Films with (001) faces and their calculated surface energy and mean nearest-neighbour distance

These 14 films with (001) faces are listed with their surface energy and mean nearest-neighbour distance, which we calculated with PET-OMat-S in UPET 0.3.1.

| crystal | crystal structure | film | surface energy (J/m²) | mean nearest-neighbour distance (Å) |
|---|---|---|---|---|
| TiO2(001) | C2/m | 6.3 Å | 0.384 | 1.869 |
| CaMoO4(001) | I4_1/a | 11.6 Å | 0.381 | 1.885 |
| MoO2(001) | P4_2/mnm | 6.4 Å | 1.453 | 1.892 |
| Ta3N5(001) | Cmcm | 15.5 Å | 1.644 | 1.975 |
| ZrN(001) | rock salt | 18.2 Å | 1.179 | 2.261 |
| FeSi(001) | P2_13 | 11.1 Å | 2.222 | 2.293 |
| NiSi(001) | P2_13 | 11.2 Å | 0.830 | 2.325 |
| TiMoSi4(001) | P2/c | 11.8 Å | 1.852 | 2.493 |
| WMo2Si6(001) | C222 | 13.2 Å | 1.617 | 2.520 |
| Ta3Si4Ge2(001) | C2 | 13.3 Å | 1.615 | 2.590 |
| Ta(001) | bcc | 6.6 Å | 2.605 | 2.781 |
| CsAgCl2(001) | Cmcm | 8.3 Å | 0.106 | 2.809 |
| ScAg2(001) | I4/mmm | 4.5 Å | 1.095 | 2.956 |
| InTe(001) | rock salt | 9.4 Å | 0.159 | 3.095 |

In this table, surface energy and mean nearest-neighbour distance show no clear relation.